For this exercise we take 15 crystals of four elements and tabulate their density, elastic constant C13 and volume per atom, values that were calculated with MACE-MPA-0 using MACE 0.3.16. Unlike the other columns, the mean atomic mass needs no calculation of this kind, since it follows from the formula.

| crystal | density (g/cm³) | mean atomic mass (u) | C13 (GPa) | volume per atom (Å³) |
|---|---|---|---|---|
| NbV5C3N3 (P3m1) | 6.4 | 35.47 | 229 | 9.251 |
| TiNi2SnO6 (R3) | 5.7 | 38.00 | 110 | 10.978 |
| HfTa2Nb2N5 (I4mm) | 11.9 | 79.62 | 232 | 11.156 |
| Fe2CoNi8Pd (P4/mmm) | 9.0 | 62.22 | 160 | 11.528 |
| FeCoNiPt (P4mm) | 11.9 | 92.14 | 171 | 12.812 |
| TiCo3Ir3Mo (P-4m2) | 14.0 | 112.16 | 199 | 13.312 |
| Eu2ZrTiO6 (P4/mmm) | 6.6 | 53.90 | 88 | 13.557 |
| Al3Pd3PtGe (R3) | 9.4 | 83.49 | 103 | 14.786 |
| Ba2LuTaO6 (P4/mmm) | 7.9 | 72.66 | 69 | 15.199 |
| Ti4In2BO (P-3m1) | 6.1 | 55.99 | 92 | 15.251 |
| CaLiNiP2 (I-4m2) | 3.6 | 33.53 | 49 | 15.300 |
| RbNiP3O9 (R3) | 2.9 | 27.22 | 11 | 15.655 |
| RhBiSO2 (P4mm) | 7.6 | 75.19 | 69 | 16.475 |
| Ti12In2TlSn (P-6m2) | 6.4 | 70.45 | 67 | 18.142 |
| CsYCdN2 (P-4m2) | 4.7 | 72.45 | 17 | 25.362 |

Of all the crystals in the table, HfTa2Nb2N5 has the highest elastic constant C13, 232 GPa, and RbNiP3O9 the lowest, 11 GPa. If we order the crystals by elastic constant C13, the volume per atom mostly decreases along the list, so a higher elastic constant C13 tends to come with a smaller volume per atom. One exception is TiCo3Ir3Mo compared with TiNi2SnO6. Its elastic constant C13 of 199 GPa exceeds the 110 GPa of TiNi2SnO6, while its volume per atom of 13.312 Å³ is larger than the 10.978 Å³ of TiNi2SnO6. Averaging the elastic constant C13 over the 3 crystals that contain cobalt gives 177 GPa, compared with 95 GPa for the rest.